This table covers 8 films with (11-20) faces. Their band gap, mean nearest-neighbour distance and density of states near the Fermi level were calculated with r2SCAN using the unnamed code.

```
crystal            crystal structure                    film  band gap (eV)  mean nearest-neighbour distance (Å)  DOS within 0.2 eV of the Fermi level (states/eV per atom)
CuAuPdSn2(11-20)                P3m1                   8.9 Å           0.00                                2.647                                                        0.4
TiTaCN(11-20)                    R3m                   6.1 Å           0.00                                2.048                                                        0.4
Re3N(11-20)                    P-6m2                   4.2 Å           0.00                                2.118                                                        1.0
V3Al2WC2(11-20)                 P3m1                   7.3 Å           0.00                                2.141                                                        0.5
Ti3Ta2NbC3(11-20)                  –  9 Å, Nb at the surface           0.00                                2.082                                                        0.7
Ti6NO2(11-20)                  P-31m                   5.1 Å           0.00                                2.002                                                        1.2
NbN(11-20)                   WC type                  10.4 Å           0.00                                2.166                                                        0.4
TiB2(11-20)                   P6/mmm                  10.6 Å           0.00                                1.935                                                        0.4
```

The mean nearest-neighbour distance ranges from 1.935 Å for TiB2(11-20) to 2.647 Å for CuAuPdSn2(11-20). Sorting the table by density of states near the Fermi level does not bring the mean nearest-neighbour distances into any clear order.